# Effective electron mass, effective hole mass and band gap for a set of crystals that contain phosphorus

The effective electron mass, effective hole mass and band gap given here for 12 crystals that contain phosphorus came from PBE+D3(BJ) calculations run in CP2K. Before these calculations, all structures were relaxed with PBE. Mean atomic masses were taken from the formulas, not from the calculations.

```
crystal	mean atomic mass (u)	electron mass (mₑ)	hole mass (mₑ)	band gap (eV)
AlIn4P5 (I-4)	64	0.072	0.17	0.9
Al4Sb2AsP (P-42m)	57	0.140	0.20	0.7
Al3GaInAs3P2 (Cm)	55	0.093	0.20	1.3
AlGa6InP8 (Pm)	50	0.115	0.22	1.3
Al2In3P5 (R3m)	55	0.103	0.22	1.2
AlGaInP3 (Cc)	51	0.117	0.23	1.5
Al3Ga2AsP4 (R3m)	42	0.357	0.26	1.2
B4Sb2AsP (P-42m)	49	0.314	0.27	0.8
B4SbP3 (P-43m)	32	0.285	0.28	1.0
AlGaSbP (Cm)	62	0.114	0.46	0.5
Rb3GaP2 (C2/c)	65	0.316	1.82	1.1
Li6AsPO8 (Pm)	17	0.781	3.68	4.4
```

A larger effective hole mass tended to go with a larger effective electron mass in this table. Not every pair followed it. AlGaSbP had a larger effective hole mass than Al4Sb2AsP (0.46 mₑ against 0.20 mₑ), but an effective electron mass of 0.114 mₑ, which was smaller than the 0.140 mₑ of Al4Sb2AsP. Li6AsPO8 came out with the largest effective electron mass (0.781 mₑ), while AlIn4P5 had the smallest (0.072 mₑ). Averaged over the 8 crystals that contain aluminium, the effective electron mass was 0.139 mₑ. For the remaining crystals the mean was 0.424 mₑ.